Using the chgnet package with CHGNet 0.3.0+D3(BJ), we calculated the mean nearest-neighbour distance, bulk modulus and longitudinal speed of sound of 8 crystals of two elements. The results are tabulated here.

```
crystal,mean nearest-neighbour distance (Å),bulk modulus (GPa),longitudinal speed of sound (km/s)
HfSe2 (Pa-3),2.6770,132.4,4.6
GaAs (zinc blende),2.4406,96.5,4.4
MgTe (rock salt),2.9361,62.3,4.1
ZnTe (P6_222),2.6791,60.1,3.3
CdS (zinc blende),2.5426,59.8,4.3
AlSb (zinc blende),2.6542,54.2,3.6
AlAs (zinc blende),2.4457,43.9,3.8
CdTe (zinc blende),2.8237,31.9,2.4
```

- With 4.6 km/s, the longitudinal speed of sound of HfSe2 is the highest in the set. At the other end, CdTe has 2.4 km/s.
- The data show a tendency for longitudinal speed of sound to be higher where bulk modulus is higher.
- Compared with AlAs, ZnTe has a higher bulk modulus (60.1 GPa versus 43.9 GPa) and yet a lower longitudinal speed of sound (3.3 km/s versus 3.8 km/s).
- For ZnTe and CdS, the bulk moduli almost coincide at 60.1 GPa and 59.8 GPa, while the longitudinal speeds of sound are 3.3 km/s and 4.3 km/s.